Listed below are 7 crystals of space group Pnma that contain iodine with their lattice parameter c, mean nearest-neighbour distance, effective electron mass and lattice parameter b, as calculated with r2SCAN+rVV10 in VASP 6.6.1.

| crystal | c (Å) | mean nearest-neighbour distance (Å) | electron mass (mₑ) | b (Å) |
|---|---|---|---|---|
| GeICl | 10.333 | 2.502 | 0.432 | 4.0904 |
| BiIO | 10.011 | 2.516 | 0.474 | 4.0186 |
| SbSI | 10.245 | 2.692 | 0.356 | 4.0868 |
| SnICl | 10.145 | 2.772 | 0.480 | 4.3869 |
| BiSI | 10.385 | 2.806 | 0.349 | 4.1742 |
| BiSeI | 10.691 | 2.897 | 0.304 | 4.2302 |
| SnI2 | 10.199 | 3.004 | 0.508 | 4.4638 |

BiSeI showed the largest lattice parameter c in the table (10.691 Å), while the smallest lattice parameter c, 10.011 Å, was found for BiIO. The crystals with the larger effective electron mass generally had the smaller lattice parameter c. Not every crystal followed this tendency. SnI2, with an effective electron mass of 0.508 mₑ, had a larger effective electron mass than BiIO (0.474 mₑ), yet its lattice parameter c of 10.199 Å was larger than the 10.011 Å of BiIO.